The 9 crystals of space group P-6m2 that contain phosphorus in the table come with their lattice parameter a, density and formation energy. These are SevenNet-l3i5 results from SevenNet. Mean atomic masses were not calculated. They were taken from the formulas.

| crystal | a (Å) | density (g/cm³) | formation energy (eV/atom) | mean atomic mass (u) |
|---|---|---|---|---|
| Sc2AlP3 | 3.6620 | 3.2 | −1.030 | 34.97 |
| Sc2GaAs2P | 4.3698 | 3.8 | −0.594 | 56.74 |
| Zn2PH | 4.0043 | 4.0 | 0.248 | 40.69 |
| Ba2TlPCl2 | 4.5034 | 4.4 | −1.436 | 96.82 |
| Zn3AsP | 4.0422 | 4.9 | −0.157 | 60.41 |
| Sc2TlAs2P | 4.5679 | 4.9 | −0.492 | 79.19 |
| Cd3AsP | 4.3448 | 5.7 | −0.015 | 88.63 |
| Fe2AsP | 3.4295 | 6.9 | −0.316 | 54.40 |
| Hg3AsP | 4.3548 | 8.8 | 0.228 | 141.53 |

On the whole, the lattice parameter a is larger in crystals whose mean atomic mass is higher. An example against the trend: Hg3AsP has a mean atomic mass of 141.53 u, Sc2TlAs2P one of 79.19 u. The lattice parameter a of Hg3AsP is 4.3548 Å, which is smaller than 4.5679 Å for Sc2TlAs2P. The lattice parameter a increases steadily along Zn3AsP 4.0422 Å, Cd3AsP 4.3448 Å, Hg3AsP 4.3548 Å. Of all entries, Sc2TlAs2P has the largest lattice parameter a, 4.5679 Å. Fe2AsP has the smallest one, 3.4295 Å.